Below are 6 sheets that contain carbon. The columns give their layer spacing, band gap and energy above the bulk. These values come from rev-vdW-DF2 calculations in Quantum ESPRESSO.

| crystal | form | layer spacing (Å) | band gap (eV) | energy above the bulk (J/m²) |
|---|---|---|---|---|
| YCI | 2 layers | 10.4359 | 0.00 | 0.281 |
| GaCCl | 2 layers | 9.7791 | 0.00 | 0.250 |
| B2TeC | 2 layers | 6.3298 | 0.00 | 0.629 |
| GePbTeC | 2 layers | 9.1058 | 0.00 | 0.534 |
| GeC | 4 layers | 3.6091 | 0.65 | 0.331 |
| SiC | 2 layers | 3.3472 | 1.99 | 0.492 |

The band gap mostly falls as the layer spacing grows. A few crystals may break this pattern. The layer spacing ranges from 3.3472 Å to 10.4359 Å. The low end is SiC. The high end is YCI.